### Values of maximum atomic spin moment and formation energy in a set of crystals of space group Immm

We calculated the maximum atomic spin moment and formation energy of 10 crystals of space group Immm with PBE, using VASP 6.6.1, and list them in the following table.

| crystal | max. spin moment of an atom (μB) | formation energy (eV/atom) |
|---|---|---|
| Hf2TiS6 | 0.3 | −1.089 |
| Zr2TiSe6 | 0.5 | −0.914 |
| ZrTa2Mn3Si6 | 1.5 | −0.568 |
| YMn6Ga6 | 2.1 | −0.205 |
| Ni2Cu3 | 0.2 | 0.016 |
| YCrCo4 | 1.6 | 0.019 |
| NaAlFe3Si | 2.2 | 0.024 |
| Ni5Pd2 | 0.8 | 0.033 |
| Cr2Al3Ag10 | 3.6 | 0.079 |
| Sr3Fe4Pb4 | 2.8 | 0.093 |

Sr3Fe4Pb4 has the highest formation energy (0.093 eV/atom) and Hf2TiS6 the lowest formation energy (−1.089 eV/atom). The formation energy is usually higher where the maximum atomic spin moment is larger. YMn6Ga6 runs against this trend: its maximum atomic spin moment is larger than that of Ni5Pd2 (2.1 μB against 0.8 μB), yet its formation energy is lower (−0.205 eV/atom against 0.033 eV/atom).